Computed values of degree of spin polarisation near the Fermi level and density of states near the Fermi level for crystals that contain cobalt

I used VASP 6.6.1 with PBEsol to calculate the degree of spin polarisation near the Fermi level and density of states near the Fermi level for 6 crystals that contain cobalt. The table gives the values I obtained.

```
crystal           degree of spin polarisation (%)  DOS within 0.2 eV of the Fermi level (states/eV per atom)
CoO (rock salt)                              68.9                                                       1.99
CoMo (WC type)                               12.2                                                       1.10
CoNi4AgSn2 (R3m)                             31.0                                                       0.95
Co3Ni (P6_3/mmc)                             53.4                                                       0.68
CdCoS2 (R3m)                                  4.1                                                       0.58
Al3CoCu3 (R3m)                               11.5                                                       0.50
```

The density of states near the Fermi level ranges from 0.50 states/eV per atom for Al3CoCu3 to 1.99 states/eV per atom for CoO. As far as I can see, the density of states near the Fermi level tends to be higher where the degree of spin polarisation near the Fermi level is higher, with some exceptions. An example that breaks the pattern is Co3Ni compared with CoMo. Its degree of spin polarisation near the Fermi level (53.4 %) is higher than that of CoMo (12.2 %), and still its density of states near the Fermi level (0.68 states/eV per atom) is lower than the 1.10 states/eV per atom of CoMo.